## Crystals of space group P-43m: longitudinal speed of sound, shear modulus and transverse speed of sound

Below you'll find longitudinal speed of sound, shear modulus and transverse speed of sound for 11 crystals of space group P-43m. These are calculated values. I used VASP with AM05.

<table>
<tr><th>crystal</th><th>longitudinal speed of sound (km/s)</th><th>shear modulus (GPa)</th><th>transverse speed of sound (km/s)</th></tr>
<tr><td>Be4SO3</td><td>10.588</td><td>112.8</td><td>6.3</td></tr>
<tr><td>Si7Ge</td><td>7.894</td><td>60.6</td><td>4.7</td></tr>
<tr><td>B4SbAs3</td><td>7.121</td><td>113.8</td><td>4.5</td></tr>
<tr><td>B4Sb3As</td><td>6.289</td><td>93.7</td><td>4.0</td></tr>
<tr><td>Be4Se3O</td><td>6.528</td><td>65.6</td><td>3.9</td></tr>
<tr><td>Si3Ge5</td><td>5.933</td><td>54.6</td><td>3.6</td></tr>
<tr><td>SiGe7</td><td>5.254</td><td>49.3</td><td>3.2</td></tr>
<tr><td>Be4Te3O</td><td>5.160</td><td>46.9</td><td>3.0</td></tr>
<tr><td>In4Sb3P</td><td>3.727</td><td>23.2</td><td>2.1</td></tr>
<tr><td>Zn3CdTe4</td><td>3.558</td><td>20.6</td><td>1.9</td></tr>
<tr><td>CdHg3Te4</td><td>2.828</td><td>14.5</td><td>1.4</td></tr>
</table>

If you sort by shear modulus, the transverse speed of sound mostly rises along with it. A higher shear modulus tends to mean a higher transverse speed of sound. Si7Ge and B4Sb3As are a counterexample. With 93.7 GPa against 60.6 GPa, B4Sb3As has the higher shear modulus. But its transverse speed of sound is lower: 4.0 km/s, against 4.7 km/s for Si7Ge.